# Computed density of states near the Fermi level and work function of films with (001) faces

Here you will find calculated values of the density of states near the Fermi level and work function for 10 films with (001) faces. The calculations were done with optB86b-vdW in VASP. The crystal structures had been relaxed with PBEsol before these calculations were made.

| crystal | crystal structure | film | DOS within 0.2 eV of the Fermi level (states/eV per atom) | work function (eV) |
|---|---|---|---|---|
| HfTa2Si4Ge2(001) | C222 | 13.4 Å | 0.5 | 4.423 |
| Zr2HfN3(001) | Immm | 14.4 Å | 0.4 | 3.222 |
| Ru2Si(001) | Pnma | 14.8 Å | 0.8 | 4.822 |
| ZrAlCu(001) | – | 11 Å, Al at the surface | 0.5 | 4.225 |
| NiSi(001) | – | 11 Å, Ni at the surface | 0.4 | 4.584 |
| Al4CuRh(001) | – | 13 Å, Rh at the surface | 0.4 | 4.550 |
| Ir(001) | fcc | 15.3 Å | 1.1 | 5.771 |
| NiRuGe2(001) | P2_1 | 14.2 Å | 0.5 | 4.658 |
| NiCu4Ag2(001) | – | 8 Å, Ag at the surface | 0.4 | 4.601 |
| VNi2(001) | Immm | 11.3 Å | 1.2 | 5.091 |

The largest work function in the table belongs to Ir(001), at 5.771 eV. The smallest belongs to Zr2HfN3(001), at 3.222 eV. Crystals with a larger work function mostly have a higher density of states near the Fermi level as well, though not in every case. NiCu4Ag2(001) and ZrAlCu(001) go against this tendency. The work function of NiCu4Ag2(001) (4.601 eV) is larger than that of ZrAlCu(001) (4.225 eV), yet its density of states near the Fermi level (0.4 states/eV per atom) is lower than the density of states near the Fermi level of ZrAlCu(001) (0.5 states/eV per atom).